The table below lists the Poisson's ratio, transverse speed of sound, minimum optical phonon frequency and density of 13 crystals that contain zirconium, all calculated with MACE-MPA-0 in MACE 0.3.16.

```
crystal                    Poisson's ratio  transverse speed of sound (km/s)  min. optical phonon at Γ (cm⁻¹)  density (g/cm³)
BaZrAl2O6 (P4/mmm)                    0.24                             4.356                          -215.29            5.779
ZrHfTiN3 (P3m1)                       0.28                             3.910                           102.02            8.880
SrZrO3 (cubic perovskite)             0.26                             4.151                           -81.70            5.097
Zr3HfSi4 (Pm)                         0.22                             3.919                            86.25            6.715
ZrHfNbN3 (P2_1/m)                     0.31                             3.436                            90.28            9.533
ZrNiPtSi2 (I-4m2)                     0.32                             2.880                            99.37            8.989
Ba2ZrRuO6 (Fm-3m)                     0.29                             3.525                           109.16            6.539
ZrHf3N4 (C2/m)                        0.29                             3.283                            88.65           12.011
Zr3Nb2Cr3N8 (Pm)                      0.31                             3.646                            62.57            7.168
Lu2Zr2O7 (Fd-3m)                      0.28                             3.409                           -37.88            7.491
ZrTi5N6 (C2/m)                        0.26                             5.007                           143.55            5.708
NaLuZr2O6 (Fm-3m)                     0.32                             3.484                          -329.15            5.606
ZrTiVN3 (Imm2)                        0.32                             3.914                            69.81            6.252
```

Density and transverse speed of sound tend to move in opposite directions here. The crystals with a higher density mostly show a lower transverse speed of sound. Zr3HfSi4 and NaLuZr2O6 go against this. Zr3HfSi4 has the higher density of the two (6.715 g/cm³ against 5.606 g/cm³), yet its transverse speed of sound is higher: 3.919 km/s against 3.484 km/s. The density hardly differs between ZrTi5N6 (5.708 g/cm³) and NaLuZr2O6 (5.606 g/cm³), yet the transverse speed of sound does: 5.007 km/s against 3.484 km/s. The density runs from 5.097 g/cm³ for SrZrO3 up to 12.011 g/cm³ for ZrHf3N4. 4 of the crystals contain hafnium. Their density averages 9.285 g/cm³, while the others come to 6.514 g/cm³.

In the phonon table, a negative frequency is how an imaginary one is written. Where one shows up, the structure is unstable in this form.